### Crystals of space group P-1 that contain oxygen: band gaps

For 8 crystals of space group P-1 that contain oxygen we calculated the band gaps with TPSS, using VASP, and collected the results in the table below. The crystal structures were relaxed beforehand with a different method, PBE. The mean atomic mass is included for reference. It follows from the formula and involves no calculation of the crystal.

```
crystal	band gap (eV)	mean atomic mass (u)
HfSi2GeO8	2.654	36.27
Cs2Li2SiO4	4.062	41.31
Hf2SiGeO8	2.802	48.81
Sr5Sb2PO12	0.000	45.23
SiGe2SnO8	1.603	35.00
Cs2Na2SiO4	3.212	44.88
Sr5P3O12	0.000	36.15
Sr5Sb3O12	0.000	49.77
```

In this table the mean atomic mass and the band gap show no clear relation. The mean band gap is 2.867 eV among the 5 crystals that contain silicon and 0.000 eV among the others. Sr5Sb2PO12 and Cs2Na2SiO4 have nearly the same mean atomic mass (45.23 u and 44.88 u) but clearly different band gaps: 0.000 eV and 3.212 eV.